Band gaps for a set of crystals with the wurtzite structure

The band gaps in the following table are calculated values. They were obtained with HSE06 in the unnamed plane-wave code for 13 crystals with the wurtzite structure. The crystal structures were relaxed beforehand with PBEsol, a different method from the one used for these calculations. You do not need a calculation for the mean atomic mass: it is determined by the formula alone.

```json
[
  {"crystal": "AlSb", "mean atomic mass (u)": 74.4, "band gap (eV)": 1.642},
  {"crystal": "BN", "mean atomic mass (u)": 12.4, "band gap (eV)": 6.530},
  {"crystal": "CuO", "mean atomic mass (u)": 39.8, "band gap (eV)": 0.000},
  {"crystal": "ZnO", "mean atomic mass (u)": 40.7, "band gap (eV)": 2.534},
  {"crystal": "SnC", "mean atomic mass (u)": 65.4, "band gap (eV)": 1.831},
  {"crystal": "AlN", "mean atomic mass (u)": 20.5, "band gap (eV)": 5.537},
  {"crystal": "CdO", "mean atomic mass (u)": 64.2, "band gap (eV)": 1.112},
  {"crystal": "AlAs", "mean atomic mass (u)": 51.0, "band gap (eV)": 2.392},
  {"crystal": "AlP", "mean atomic mass (u)": 29.0, "band gap (eV)": 2.671},
  {"crystal": "MgO", "mean atomic mass (u)": 20.2, "band gap (eV)": 5.091},
  {"crystal": "CdTe", "mean atomic mass (u)": 120.0, "band gap (eV)": 1.699},
  {"crystal": "InAs", "mean atomic mass (u)": 94.9, "band gap (eV)": 0.498},
  {"crystal": "ZrAs", "mean atomic mass (u)": 83.1, "band gap (eV)": 0.000}
]
```

Crystals with a higher mean atomic mass tend to have a smaller band gap. Not every pair fits. Take CdTe (mean atomic mass 120.0 u, band gap 1.699 eV) and CuO (mean atomic mass 39.8 u, band gap 0.000 eV): CdTe has the higher mean atomic mass, yet its band gap is larger. The 3 crystals that contain arsenic have a mean band gap of 0.963 eV, the others one of 2.865 eV.